The volume per atom and density shown for these 12 crystals that contain scandium come from PBE+D3(BJ) calculations run in the unnamed code. The mean atomic mass is derived from the formula alone.

```
crystal,volume per atom (Å³),mean atomic mass (u),density (g/cm³)
Sc2Bi2Te3Se3 (Cm),28.530,112.76,6.563
ScBiTe2S (R3m),27.912,108.24,6.439
Sc2Bi2AsCl (P3m1),25.060,103.04,6.828
ScSbTe2Se (R3m),27.738,100.18,5.997
ScGaTe3 (P3m1),30.597,99.50,5.400
ScAs3Te2Se (R3m),23.615,86.27,6.066
ScNbSe2S2 (Pm),21.135,59.99,4.713
ScTaP2Cl2 (P2/m),20.233,59.79,4.907
ScInSiS (P3m1),23.922,54.98,3.816
ScNbCl8 (P2),26.466,42.15,2.644
ScBN2 (Cm),10.060,20.95,3.457
ScB5N6 (P-6m2),10.188,15.25,2.486
```

Of the crystals listed, ScGaTe3 has the largest volume per atom, at 30.597 Å³, and ScBN2 the smallest, at 10.060 Å³. A higher mean atomic mass mostly goes with a larger volume per atom. ScAs3Te2Se runs against this: its mean atomic mass is higher than that of ScNbCl8 (86.27 u against 42.15 u), yet its volume per atom is smaller (23.615 Å³ against 26.466 Å³).